# Distance to the site's neighbours, substitution energy and change in volume per atom of indium-doped crystals

We ran PET-OMat-S calculations in UPET for 10 indium-doped crystals and report their distance to the site's neighbours, substitution energy and change in volume per atom in the following table.

| crystal | crystal structure | defect | mean distance to neighbours (Å) | substitution energy (eV) | change in volume (%) |
|---|---|---|---|---|---|
| Ge3N4 | P31c | In-doped, cell of 28 atoms | 2.0739 | 2.32 | 3.101 |
| Al2O3 | R-3 | In-doped, cell of 40 atoms | 2.1227 | 4.84 | 3.446 |
| SnSiO4 | P-42_1m | In-doped, cell of 24 atoms | 2.1280 | 1.74 | 0.947 |
| Mg4ZnO5 | Immm | In-doped, cell of 50 atoms | 2.2100 | 1.96 | 2.276 |
| SiGe5Sn2 | P3m1 | In-doped, cell of 32 atoms | 2.6070 | 0.36 | -0.134 |
| Zn6TeS5 | Cm | In-doped, cell of 24 atoms | 2.6174 | 1.20 | 3.297 |
| Al3Cu2 | P-3m1 | In-doped, cell of 30 atoms | 2.8311 | 2.49 | 4.618 |
| MgPd2Pt5 | I4/mmm | In-doped, cell of 32 atoms | 2.8379 | -1.14 | 0.989 |
| ZnHg2Te3 | C2 | In-doped, cell of 24 atoms | 2.8516 | -0.10 | -1.728 |
| Ti2Ga | P6_3/mmc | In-doped, cell of 36 atoms | 2.8937 | 1.01 | 1.209 |

The distance to the site's neighbours ranges from 2.0739 Å for In-doped Ge3N4 to 2.8937 Å for In-doped Ti2Ga. In most cases, the crystal with the higher substitution energy has the smaller distance to the site's neighbours. Against the tendency, the distance to the site's neighbours of In-doped Al3Cu2 is larger than that of In-doped SnSiO4 (2.8311 Å against 2.1280 Å), even though In-doped Al3Cu2 has the higher substitution energy (2.49 eV against 1.74 eV). If we take only the 3 crystals that contain oxygen, the mean distance to the site's neighbours is 2.1536 Å, compared with 2.6732 Å for the remaining ones. Only neutral defects are considered, and any atom added or removed is exchanged with its pure element.